### Crystals of 5 elements, computed transverse speed of sound, effective hole mass, mean nearest-neighbour distance and band gap

This table holds transverse speed of sound, effective hole mass, mean nearest-neighbour distance and band gap for 9 crystals of 5 elements, all calculated in the unnamed plane-wave code at the r2SCAN level.

| crystal | structure | transverse speed of sound (km/s) | hole mass (mₑ) | mean nearest-neighbour distance (Å) | band gap (eV) |
|---|---|---|---|---|---|
| Ba2SrCaLi4Bi4 | C2/m | 2.0 | 0.2 | 3.06 | 0.68 |
| BaSr2CaSb2O | I4mm | 2.3 | 0.3 | 2.82 | 1.27 |
| NaLi2Lu3Rh3Sb3 | Imm2 | 2.4 | 0.2 | 2.82 | 0.69 |
| ZnCdSn2As2P2 | P1 | 2.6 | 0.1 | 2.47 | 0.53 |
| Al3In3SbAs3P2 | P31m | 2.8 | 0.2 | 2.50 | 1.20 |
| Ga4Cu2P2Se3S | C2 | 2.8 | 0.3 | 2.34 | 0.63 |
| Al2Ga2SbAs2P | P2 | 3.2 | 0.2 | 2.45 | 0.83 |
| LaNbSiGeO8 | I-4m2 | 3.7 | 1.2 | 1.78 | 2.83 |
| ScGaSiGeO7 | P1 | 3.8 | 3.0 | 1.74 | 4.65 |

Crystals with a higher transverse speed of sound mostly have a smaller mean nearest-neighbour distance. An exception: Al3In3SbAs3P2 has a higher transverse speed of sound than ZnCdSn2As2P2 (2.8 km/s, 2.6 km/s), while its mean nearest-neighbour distance of 2.50 Å is larger than the 2.47 Å of ZnCdSn2As2P2. At the top of the transverse speed of sound range is ScGaSiGeO7 with 3.8 km/s. At the bottom is Ba2SrCaLi4Bi4 with 2.0 km/s. For the 3 crystals that contain gallium, the mean transverse speed of sound comes to 3.3 km/s. The other crystals give 2.6 km/s. Whether all of these crystals can be made is not settled by calculations of this kind. Some are known only on paper.